So what's in the table: 8 films that contain arsenic, with minimum direct gap, electron affinity and ionisation energy for each, worked out using PBE in VASP. Before any of this, the crystal structures were relaxed using LDA.

```
crystal          crystal structure   film  minimum direct gap (eV)  electron affinity (eV)  ionisation energy (eV)
SbAs(11-20)                    R3m  6.1 Å                     0.23                   4.408                    4.61
B6AsP2N3(10-10)               P31m  8.7 Å                     0.64                   3.915                    4.44
AlBAs2(11-20)                  R3m  9.1 Å                     0.83                   4.493                    4.87
Sn2AsI(11-20)                 R-3m  4.2 Å                     1.12                   3.614                    4.37
AlGaSbAs(11-20)               P3m1  8.3 Å                     1.40                   3.955                    5.00
Ga3AsP2(100)                 I-4m2  7.7 Å                     1.57                   4.098                    5.12
GaAlAs2(010)                    Cm  9.9 Å                     1.66                   3.877                    5.26
LiAsO3(11-20)                  R-3  9.6 Å                     2.95                   4.483                    7.44
```

In most cases, a crystal with a larger minimum direct gap also has a higher ionisation energy. Sn2AsI(11-20) and SbAs(11-20) don't follow the trend. The minimum direct gap of Sn2AsI(11-20) is 1.12 eV, that of SbAs(11-20) 0.23 eV, yet Sn2AsI(11-20) has the lower ionisation energy: 4.37 eV against 4.61 eV. The largest minimum direct gap in the table belongs to LiAsO3(11-20), at 2.95 eV, and the smallest to SbAs(11-20), at 0.23 eV.